Using r2SCAN in the unnamed code, we computed the volume per atom and density of 8 crystals of three elements. The table summarizes what came out.

<table>
<tr><th>crystal</th><th>volume per atom (Å³)</th><th>density (g/cm³)</th></tr>
<tr><td>CdHg5S6 (P31m)</td><td>25.9</td><td>6.974</td></tr>
<tr><td>TiSi2C3 (I-4m2)</td><td>11.3</td><td>3.443</td></tr>
<tr><td>ThLaZn4 (Pmma)</td><td>22.0</td><td>7.971</td></tr>
<tr><td>ZrWC2 (P4/mmm)</td><td>11.5</td><td>10.805</td></tr>
<tr><td>ZrHfSe4 (R-3m)</td><td>22.3</td><td>7.263</td></tr>
<tr><td>Mg2AgAu (P4/mmm)</td><td>17.7</td><td>8.296</td></tr>
<tr><td>KNbO3 (C2/m)</td><td>15.8</td><td>3.778</td></tr>
<tr><td>LuAlO3 (R3c)</td><td>10.0</td><td>8.297</td></tr>
</table>

The volume per atom and the density of these crystals do not follow each other in any clear way. Dividing the mean atomic mass (in u) by the volume per atom (in Å³) and multiplying by 1.6605 gives the density in g/cm³. TiSi2C3 and ZrWC2 have nearly the same volume per atom (11.3 Å³ and 11.5 Å³), but clearly different density: 3.443 g/cm³ against 10.805 g/cm³.